Lattice parameter a and density across crystals of space group P-62m that contain nickel

This section reports the lattice parameter a and density of 7 crystals of space group P-62m that contain nickel. The values were computed at the PET-MAD-S 1.6 level using UPET. The column of mean atomic masses is derived from the formula, not from the calculations.

| crystal | a (Å) | density (g/cm³) | mean atomic mass (u) |
|---|---|---|---|
| Ni6Si2B | 6.085 | 7.720 | 46.57 |
| ZrAlNi | 6.882 | 6.152 | 58.97 |
| HfGaNi | 6.837 | 11.186 | 102.30 |
| TiGaNi | 6.774 | 7.158 | 58.76 |
| LiLaNi | 7.200 | 5.630 | 68.18 |
| Ni6Ge2P | 6.069 | 8.461 | 58.71 |
| ZrGaNi | 6.811 | 7.776 | 73.21 |

The lattice parameter a ranges from 6.069 Å for Ni6Ge2P to 7.200 Å for LiLaNi. In general, the mean atomic mass rises with the lattice parameter a, though not in every case. ZrAlNi and ZrGaNi run against this tendency. ZrAlNi has the larger lattice parameter a (6.882 Å against 6.811 Å), yet its mean atomic mass is lower (58.97 u against 73.21 u). The lattice parameter a increases at every step of the series TiGaNi 6.774 Å, ZrGaNi 6.811 Å, HfGaNi 6.837 Å.